The following entries cover 9 films with (100) faces. Their mean nearest-neighbour distance and surface energy are calculated values, obtained with PET-OMat-S in UPET 0.3.1.

```
crystal          crystal structure    film  mean nearest-neighbour distance (Å)  surface energy (J/m²)
Fe2CoNi(100)                  Imm2   6.2 Å                               2.4067                  2.329
GeO2(100)                   rutile  11.1 Å                               1.8760                  0.837
CoNi2Si6(100)                 Immm   7.6 Å                               2.3149                  1.376
TaMnSi4(100)                  C2/m   7.8 Å                               2.4488                  1.363
LaInRh2Sb(100)                I4mm   4.4 Å                               2.6209                  0.752
CuAgAu2Sn2(100)               Immm   6.0 Å                               2.7194                  0.653
Pt2SiGe(100)                Pmn2_1   9.1 Å                               2.4341                  1.184
TiNi4W(100)                   C2/m  15.4 Å                               2.5316                  2.438
TiWO4(100)                 P-42_1m   9.6 Å                               1.9155                  1.142
```

Within this set, knowing the mean nearest-neighbour distance of a crystal says little about its surface energy. Among the entries, 3 crystals contain nickel. Their mean surface energy is 2.048 J/m², while that of the others is 0.988 J/m². Fe2CoNi(100) and Pt2SiGe(100) have almost the same mean nearest-neighbour distance (2.4067 Å and 2.4341 Å), but their surface energies differ clearly: 2.329 J/m² against 1.184 J/m².